**Crystals of space group R3m that contain nitrogen and their calculated minimum optical phonon frequency, elastic constant C44, shear modulus and elastic constant C13**

The table below gives the minimum optical phonon frequency, elastic constant C44, shear modulus and elastic constant C13 of 13 crystals of space group R3m that contain nitrogen. I calculated all values with PET-MAD-S 1.6 in UPET 0.3.1.

```
crystal	min. optical phonon at Γ (cm⁻¹)	C44 (GPa)	shear modulus (GPa)	C13 (GPa)
LaCuNCl	91.7	3.52	11.47	44.06
InTlPN	51.4	25.53	31.01	52.22
In5As2P2N	34.2	26.26	29.17	39.73
In4AsP2N	37.5	27.15	30.76	42.03
In5AsN4	37.0	34.77	38.42	69.01
Al5As2P2N	63.2	42.02	36.18	43.49
Ga5As2P2N	53.0	44.91	45.84	38.66
Al3Ga2As3N2	52.8	46.60	47.61	54.99
YSc2GaN4	88.6	98.47	105.81	83.97
B5As2P2N	117.6	128.08	106.35	50.02
Hf2Mo2C3N	76.3	159.00	127.27	185.11
TiTa2NbN4	98.1	160.33	103.01	199.94
Zr4HfCN4	86.7	168.04	141.68	130.21
```

The table shows a general trend of higher shear moduli in crystals with higher elastic constants C44. TiTa2NbN4 does not fit this tendency: its elastic constant C44 is higher than that of B5As2P2N (160.33 GPa against 128.08 GPa), yet its shear modulus is lower (103.01 GPa against 106.35 GPa).